This table holds calculated distance to the site's neighbours and density of states near the Fermi level for 7 point defects in crystals that contain molybdenum. The method is PBE+D3(BJ), and the program is VASP 6.6.1.

```json
[
  {"crystal": "TaMoS4", "crystal structure": "P-3m1", "defect": "Re-doped, cell of 36 atoms", "mean distance to neighbours (Å)": 2.3972, "DOS within 0.4 eV of the Fermi level (states/eV per atom)": 0.25},
  {"crystal": "NbMoS4", "crystal structure": "P-6m2", "defect": "Cl-doped, cell of 24 atoms", "mean distance to neighbours (Å)": 2.5317, "DOS within 0.4 eV of the Fermi level (states/eV per atom)": 0.28},
  {"crystal": "VMoSe2S2", "crystal structure": "P3m1", "defect": "16.7% Bi", "mean distance to neighbours (Å)": 2.7268, "DOS within 0.4 eV of the Fermi level (states/eV per atom)": 0.30},
  {"crystal": "TaMoSe4", "crystal structure": "P-3m1", "defect": "Cl-doped, cell of 36 atoms", "mean distance to neighbours (Å)": 2.5238, "DOS within 0.4 eV of the Fermi level (states/eV per atom)": 0.32},
  {"crystal": "Ta2WMoSe8", "crystal structure": "Imm2", "defect": "12.5% Sb", "mean distance to neighbours (Å)": 2.9361, "DOS within 0.4 eV of the Fermi level (states/eV per atom)": 0.35},
  {"crystal": "MoSnS4", "crystal structure": "Pmmn", "defect": "As-doped, cell of 24 atoms", "mean distance to neighbours (Å)": 2.5736, "DOS within 0.4 eV of the Fermi level (states/eV per atom)": 0.37},
  {"crystal": "MoTe2", "crystal structure": "P2_1/m", "defect": "12.5% In", "mean distance to neighbours (Å)": 2.9728, "DOS within 0.4 eV of the Fermi level (states/eV per atom)": 0.41}
]
```

The distance to the site's neighbours is largest for MoTe2 with 12.5% In, at 2.9728 Å, and smallest for Re-doped TaMoS4, at 2.3972 Å. The density of states near the Fermi level is mostly higher where the distance to the site's neighbours is larger. Compare Cl-doped NbMoS4 with Cl-doped TaMoSe4. With 2.5317 Å, Cl-doped NbMoS4 has the larger distance to the site's neighbours (against 2.5238 Å), yet its density of states near the Fermi level of 0.28 states/eV per atom is lower than the 0.32 states/eV per atom of Cl-doped TaMoSe4. For the 4 crystals that contain sulfur, the mean distance to the site's neighbours comes to 2.5573 Å. The remaining crystals give 2.8109 Å.